### A table of point defects in crystals that contain germanium and their defect formation energy, density of states near the Fermi level and maximum shift of a host atom

The table below lists the defect formation energy, density of states near the Fermi level and maximum shift of a host atom of 11 point defects in crystals that contain germanium. All values were calculated with r2SCAN in the unnamed plane-wave code.

| crystal | crystal structure | defect | defect formation energy (eV) | DOS within 0.4 eV of the Fermi level (states/eV per atom) | max. shift of a host atom (Å) |
|---|---|---|---|---|---|
| Pd5GeSn | P4/mmm | Pd-on-Sn antisite, cell of 28 atoms | 1.945 | 0.36 | 0.03 |
| Si4GeC | P3m1 | Si-on-Ge antisite, cell of 24 atoms | -0.150 | 0.09 | 0.04 |
| ZnNi2Ge | Heusler | Ge vacancy, cell of 31 atoms | 1.419 | 0.52 | 0.10 |
| Pt8Si5Ge3 | Cm | Ge-on-Si antisite (next to 1 Ge, 6 Pt and 1 Si), cell of 32 atoms | 0.389 | 0.24 | 0.10 |
| Co3PtSi3Ge | R3 | Co-on-Pt antisite, cell of 32 atoms | -0.551 | 0.34 | 0.12 |
| Ba4Mg2In2Si3Ge | Fmm2 | In vacancy, cell of 23 atoms | 1.684 | 0.42 | 0.26 |
| LaCu2Ge2 | I4/mmm | La-on-Cu antisite, cell of 25 atoms | 2.541 | 0.28 | 0.32 |
| Ti6SiGe2 | P-62m | Si vacancy, cell of 53 atoms | 3.018 | 0.69 | 0.33 |
| SrNi2Ge | P6_3/mmc | Sr interstitial, cell of 33 atoms | 3.178 | 0.61 | 0.45 |
| SnGeSiC | Pm | Si interstitial, cell of 25 atoms | 4.413 | 0.20 | 0.50 |
| Si6GeC5 | Cm | Si vacancy (site 4 of 6), cell of 35 atoms | 4.552 | 0.17 | 1.24 |

Of all the crystals in the table, the Si vacancy in Ti6SiGe2 has the highest density of states near the Fermi level, 0.69 states/eV per atom, and the Si-on-Ge antisite in Si4GeC has the lowest, 0.09 states/eV per atom. Knowing the density of states near the Fermi level of a crystal here does not tell you much about its defect formation energy. A quick note on the defects: they are neutral, and the energies refer to atoms exchanged with the pure elements.